## Crystals that contain germanium: calculated longitudinal speed of sound, transverse speed of sound, Poisson's ratio and static permittivity

In this example we computed the longitudinal speed of sound, transverse speed of sound, Poisson's ratio and static permittivity of 18 crystals that contain germanium. Every calculation used PBEsol and was run in VASP.

| crystal | structure | longitudinal speed of sound (km/s) | transverse speed of sound (km/s) | Poisson's ratio | static relative permittivity |
|---|---|---|---|---|---|
| Si7GeC8 | F-43m | 11.3 | 7.1 | 0.173 | 11 |
| BeGeN2 | I-42d | 8.9 | 5.4 | 0.209 | 9 |
| Mg2SiGeN4 | Pc | 8.8 | 5.0 | 0.265 | 9 |
| Ge3N4 | Fd-3m | 8.4 | 5.1 | 0.211 | 16 |
| Ti2GeSnO8 | Immm | 8.1 | 4.4 | 0.290 | 116 |
| SiGe2SnO8 | P2 | 8.1 | 4.4 | 0.281 | 14 |
| Si9Ge | I-4 | 8.0 | 4.8 | 0.227 | 14 |
| SiGeSn2O8 | Pm | 7.7 | 4.2 | 0.282 | 14 |
| HfSiGeSnO8 | Pm | 7.5 | 4.1 | 0.282 | 16 |
| ZrGeO4 | P4/nbm | 7.4 | 3.6 | 0.350 | 21 |
| SiGeSn2O8 | I-4m2 | 7.3 | 3.7 | 0.319 | 14 |
| Zr3Ge3N8 | R-3m | 7.1 | 3.5 | 0.336 | 33 |
| Hf2SiGeO8 | I-4 | 6.9 | 3.6 | 0.315 | 16 |
| Hf2GeSnO8 | Cmmm | 6.7 | 3.6 | 0.290 | 19 |
| ZrHfGe2O8 | Cm | 6.6 | 3.1 | 0.355 | 13 |
| TiNiGe | half-Heusler | 6.4 | 3.6 | 0.263 | 28 |
| SiGe | zinc blende | 6.3 | 3.8 | 0.213 | 15 |
| Zn4SiGeO8 | P3m1 | 5.7 | 2.4 | 0.397 | 13 |

As a rule, a higher transverse speed of sound went along with a higher longitudinal speed of sound in this table. The rule was a tendency, and it had exceptions. The trend breaks for SiGe and Zr3Ge3N8. Although the transverse speed of sound of SiGe is higher (3.8 km/s, compared with 3.5 km/s for Zr3Ge3N8), the longitudinal speed of sound of SiGe is lower (6.3 km/s, compared with 7.1 km/s).